The table contains 9 point defects in crystals that contain titanium together with their density of states near the Fermi level, distance to the site's neighbours and substitution energy, which were calculated with PBEsol in the unnamed code.

\begin{tabular}{lrrrrr}
\hline
crystal & crystal structure & defect & DOS within 0.4 eV of the Fermi level (states/eV per atom) & mean distance to neighbours (Å) & substitution energy (eV) \\
\hline
ZrTi4N5 & C2/m & Pb-doped, cell of 30 atoms & 0.4 & 2.347 & 8.536 \\
TiSi & Pnma & Cd-doped, cell of 32 atoms & 0.5 & 2.672 & 2.711 \\
Ti2GaC & P6\_3/mmc & B-doped, cell of 32 atoms & 0.4 & 2.141 & 1.541 \\
HfTi2CN2 & Imm2 & Nb-doped, cell of 30 atoms & 0.3 & 2.202 & 1.065 \\
Ti & hcp & V-doped, cell of 36 atoms & 1.2 & 2.836 & 0.543 \\
Ti3In & P6\_3/mmc & Zn-doped, cell of 24 atoms & 1.3 & 2.852 & 0.441 \\
Ti3Mn8Al & P3m1 & Hf-doped, cell of 36 atoms & 1.1 & 2.806 & 0.180 \\
TiCr2 & cubic Laves & Nb-doped, cell of 24 atoms & 0.7 & 2.856 & 0.049 \\
Ti8C5 & R-3m & O-doped, cell of 26 atoms & 0.5 & 2.153 & -4.146 \\
\hline
\end{tabular}

Zn-doped Ti3In had the highest density of states near the Fermi level of all the crystals, 1.3 states/eV per atom, whereas the density of states near the Fermi level of Nb-doped HfTi2CN2 was the lowest, 0.3 states/eV per atom. Crystals with a higher density of states near the Fermi level tended to have a larger distance to the site's neighbours as well.

The trend was broken by V-doped Ti and Nb-doped TiCr2: although the density of states near the Fermi level of V-doped Ti (1.2 states/eV per atom) was higher than that of Nb-doped TiCr2 (0.7 states/eV per atom), its distance to the site's neighbours (2.836 Å) was smaller than that of Nb-doped TiCr2 (2.856 Å). For the 3 crystals that contain carbon, the mean density of states near the Fermi level came to 0.4 states/eV per atom, compared with 0.9 states/eV per atom for all the others.

The defects had no charge, and the energies assumed that atoms were exchanged with the pure elements.